Table of refractive index and Young's modulus for crystals that contain sulfur

For 7 crystals that contain sulfur, the table reports the refractive index and Young's modulus as calculated with PBE+D3(BJ) in the unnamed plane-wave code.

| crystal | long-wavelength refractive index | Young's modulus (GPa) |
|---|---|---|
| SiSnS4 (P-4m2) | 2.4 | 42 |
| Al4TeSe2S (P3m1) | 2.7 | 46 |
| SiSeS (P3m1) | 2.9 | 76 |
| WMoSe2S2 (Pm) | 3.6 | 106 |
| WMo3S8 (Cm) | 3.6 | 111 |
| WMoS4 (P-6m2) | 3.5 | 113 |
| WSeS (P-6m2) | 3.5 | 113 |

In most pairs of crystals, the one with the higher Young's modulus also has the higher refractive index. Against the trend, the refractive index of WMoS4 is lower than that of WMoSe2S2, 3.5 against 3.6, although its Young's modulus is higher, 113 GPa against 106 GPa. A mean Young's modulus of 111 GPa holds for the 4 crystals that contain tungsten, against 55 GPa for the rest.